## Computed minimum optical phonon frequency, density and volume per atom for crystals of space group P6_3/mmc

Calculated values of minimum optical phonon frequency, density and volume per atom are given below for 9 crystals of space group P6_3/mmc. All calculations were performed with PW91 in SIESTA.

<table>
<tr><th>crystal</th><th>min. optical phonon at Γ (cm⁻¹)</th><th>density (g/cm³)</th><th>volume per atom (Å³)</th></tr>
<tr><td>Na3Bi</td><td>-51.59</td><td>3.63</td><td>31.775</td></tr>
<tr><td>ScN</td><td>220.29</td><td>3.61</td><td>13.557</td></tr>
<tr><td>Na3P</td><td>-102.06</td><td>1.74</td><td>23.903</td></tr>
<tr><td>KLiTe2</td><td>-35.72</td><td>3.46</td><td>36.148</td></tr>
<tr><td>Na3As</td><td>-48.75</td><td>2.33</td><td>25.676</td></tr>
<tr><td>AlInO3</td><td>94.34</td><td>5.54</td><td>11.382</td></tr>
<tr><td>ScInO3</td><td>77.39</td><td>5.20</td><td>13.275</td></tr>
<tr><td>GaInO3</td><td>87.19</td><td>6.34</td><td>12.171</td></tr>
<tr><td>Li2MgSb</td><td>-128.78</td><td>2.91</td><td>22.853</td></tr>
</table>

- The highest minimum optical phonon frequency in the table is found for ScN (220.29 cm⁻¹), the lowest for Li2MgSb (-128.78 cm⁻¹).
- Crystals with a higher minimum optical phonon frequency mostly have a higher density as well.
- One exception is given by ScN and ScInO3, with values of minimum optical phonon frequency of 220.29 cm⁻¹ and 77.39 cm⁻¹ and values of density of 3.61 g/cm³ and 5.20 g/cm³. Here the crystal with the higher minimum optical phonon frequency, ScN, has the lower density.
- Another exception is found for KLiTe2 and Na3Bi. Although KLiTe2 has the higher minimum optical phonon frequency (-35.72 cm⁻¹ against -51.59 cm⁻¹), its density of 3.46 g/cm³ is lower than that of Na3Bi (3.63 g/cm³).
- A mean minimum optical phonon frequency of -67.47 cm⁻¹ is found for the 3 crystals that contain sodium. For the others, the mean is 52.45 cm⁻¹.

In the phonon table, negative frequencies are used to denote imaginary modes. Their presence indicates that the structure is not stable in this form.